For 9 crystals of space group Imm2 that contain germanium, the table gives the density and formation energy. These values come from calculations with PBEsol, carried out in GPAW.

| crystal | density (g/cm³) | formation energy (eV/atom) |
|---|---|---|
| Sc2GeTe2Se2 | 5.39 | -0.99 |
| Si5Ge4C | 3.94 | 0.14 |
| KLiGe2 | 2.26 | 0.16 |
| Si3Ge2C | 3.94 | 0.16 |
| CsLiGe2 | 2.86 | 0.16 |
| RbLiGe2 | 2.52 | 0.18 |
| Ba2Ge3 | 5.26 | -0.49 |
| NaLiGe2 | 2.83 | 0.10 |
| Si2Ge7Sn | 4.86 | 0.04 |

There is an inverse tendency here: a higher formation energy usually comes with a lower density. The tendency does not always hold. For Si3Ge2C the formation energy is 0.16 eV/atom, for NaLiGe2 it is 0.10 eV/atom. The density of Si3Ge2C is 3.94 g/cm³, which is higher than the 2.83 g/cm³ of NaLiGe2.